A table of maximum zone-centre phonon frequency without LO shift and bulk modulus for crystals of space group P3m1

The table lists the maximum zone-centre phonon frequency without LO shift and bulk modulus of 9 crystals of space group P3m1. All values were calculated with SevenNet-l3i5 in SevenNet.

```
crystal    max. phonon at Γ, no LO shift (cm⁻¹)  bulk modulus (GPa)
AlGaInSb3                                260.61                  35
Ti2NbMoN4                                654.18                 284
Mg4TiSiO8                                887.70                 105
CaZnCd2O4                                501.32                  94
SiGe2Sn3                                 309.49                  55
YAgSe2                                   189.37                  40
Si2Sn3Pb3                                292.56                  40
HfGe3Sn4                                 222.34                  55
Cd6TeS5                                  280.43                  49
```

There is a clear tendency here. Where the bulk modulus is higher, the maximum zone-centre phonon frequency without LO shift is usually higher too. Compare HfGe3Sn4 and Si2Sn3Pb3. The bulk modulus is 55 GPa for HfGe3Sn4 and 40 GPa for Si2Sn3Pb3, so HfGe3Sn4 has the higher bulk modulus. Still, its maximum zone-centre phonon frequency without LO shift of 222.34 cm⁻¹ is lower than the 292.56 cm⁻¹ of Si2Sn3Pb3. The bulk modulus is highest for Ti2NbMoN4 (284 GPa) and lowest for AlGaInSb3 (35 GPa).